Collected below are the band gaps of 11 crystals that contain oxygen, obtained from GLLB-SC calculations carried out with GPAW 26.7.0. Geometries were taken from an earlier relaxation with r2SCAN. The column for mean atomic mass stands apart from the others, being derived from the formula rather than calculated.

\begin{tabular}{lrrr}
\hline
crystal & structure & mean atomic mass (u) & band gap (eV) \\
\hline
Ba2SnO4 & I4/mmm & 65 & 5.24 \\
RbHf2GaO6 & P4/mmm & 61 & 4.34 \\
HfTiO4 & P4/mmm & 48 & 3.08 \\
Zr3HfO8 & Pmmm & 48 & 6.34 \\
GaInO3 & R-3 & 47 & 3.70 \\
TiSnO3 & P4mm & 43 & 1.99 \\
BaSrTi2O6 & Pmma & 42 & 3.80 \\
CaSnO3 & R-3 & 41 & 5.84 \\
HfTi3O8 & Pm & 38 & 5.22 \\
SnSiO4 & Cc & 35 & 6.09 \\
CaCu2O4 & I4\_1/a & 33 & 1.49 \\
\hline
\end{tabular}

Of the crystals listed, Zr3HfO8 has the largest band gap, at 6.34 eV, and CaCu2O4 the smallest, at 1.49 eV. The mean atomic mass gives little indication of the band gap here.